# Comparing lattice parameter b, volume per atom, minimum optical phonon frequency and shear modulus among crystals of space group Immm

For 11 crystals of space group Immm, we collect here the lattice parameter b, volume per atom, minimum optical phonon frequency and shear modulus as calculated with EAM using LAMMPS.

| crystal | b (Å) | volume per atom (Å³) | min. optical phonon at Γ (cm⁻¹) | shear modulus (GPa) |
|---|---|---|---|---|
| Ta2WMo | 4.553 | 16.74 | 107 | 97.72 |
| Ag4Pt | 4.000 | 16.17 | 61 | 38.92 |
| AlMo3 | 4.545 | 16.12 | 137 | 78.29 |
| AlCu2Ag2 | 3.892 | 15.21 | 55 | 31.65 |
| CoMo3 | 4.416 | 14.97 | 135 | 90.79 |
| Ni2Au | 3.574 | 12.99 | 117 | 33.70 |
| Ni5Pd2 | 3.565 | 12.21 | 68 | 55.76 |
| Co4Pd | 3.555 | 12.05 | 93 | 54.82 |
| Co2Cu3 | 3.578 | 11.56 | 95 | 57.34 |
| Fe3Co | 4.030 | 11.53 | 107 | 75.09 |
| Co2NiCu2 | 3.580 | 11.34 | 101 | 67.08 |

Broadly, crystals with a larger lattice parameter b also tend to have a higher shear modulus. AlCu2Ag2 does not fit this tendency: its lattice parameter b is larger than that of Ni5Pd2 (3.892 Å against 3.565 Å), yet its shear modulus is lower (31.65 GPa against 55.76 GPa). Ag4Pt and Co2Cu3 also go against the tendency. With 4.000 Å, Ag4Pt has the larger lattice parameter b of the two (Co2Cu3: 3.578 Å), but its shear modulus of 38.92 GPa is lower than the 57.34 GPa found for Co2Cu3.